I ran PET-OMAD-S calculations in UPET for 11 crystals of space group R3m that contain carbon, and the table gives the resulting maximum zone-centre phonon frequency without LO shift and formation energy.

| crystal | max. phonon at Γ, no LO shift (cm⁻¹) | formation energy (eV/atom) |
|---|---|---|
| Ti3Nb2CN4 | 680.81 | −1.4694 |
| Ti2Ta3Si2C3 | 674.53 | −0.6906 |
| Ta3C2 | 687.33 | −0.5967 |
| Ta2V2SiC3 | 691.58 | −0.5569 |
| HfVWC2 | 678.18 | −0.4690 |
| HfSi6C7 | 892.57 | −0.1650 |
| ZrSiGeC | 673.75 | −0.0140 |
| NbVC2 | 645.15 | 0.1157 |
| NbSiGeC | 662.58 | 0.2843 |
| GeSn2C2 | 765.54 | 0.5636 |
| GePb4C5 | 1428.11 | 1.1090 |

The formation energy ranged from −1.4694 eV/atom for Ti3Nb2CN4 up to 1.1090 eV/atom for GePb4C5. In this table the formation energy and the maximum zone-centre phonon frequency without LO shift showed no clear relation. The 4 crystals that contain germanium had a mean formation energy of 0.4857 eV/atom, against −0.5474 eV/atom for the rest.